**Calculated Fermi velocity, elastic constant C44 and elastic constant C11 of crystals with the Heusler structure**

Calculations with vdW-DF-C09, carried out in SIESTA 5.4.2, yielded the Fermi velocity, elastic constant C44 and elastic constant C11 of the 6 crystals with the Heusler structure shown in the table.

```
crystal	mean Fermi velocity (×10⁵ m/s)	C44 (GPa)	C11 (GPa)
LiMg2Ga	6.9	40.11	55.9
LiMg2Ag	10.5	48.14	67.1
MgScAg2	5.1	52.81	112.8
LiMg2Zn	11.2	63.37	76.5
MgCdAg2	13.9	63.79	96.7
MgAlAg2	13.5	68.60	111.8
```

Crystals with a higher elastic constant C44 tend to have a higher Fermi velocity as well. An exception is formed by MgScAg2 and LiMg2Ga: MgScAg2 has the higher elastic constant C44 (52.81 GPa against 40.11 GPa), yet its Fermi velocity is lower (5.1 ×10⁵ m/s against 6.9 ×10⁵ m/s). The highest Fermi velocity in the table is found for MgCdAg2 (13.9 ×10⁵ m/s), the lowest for MgScAg2 (5.1 ×10⁵ m/s).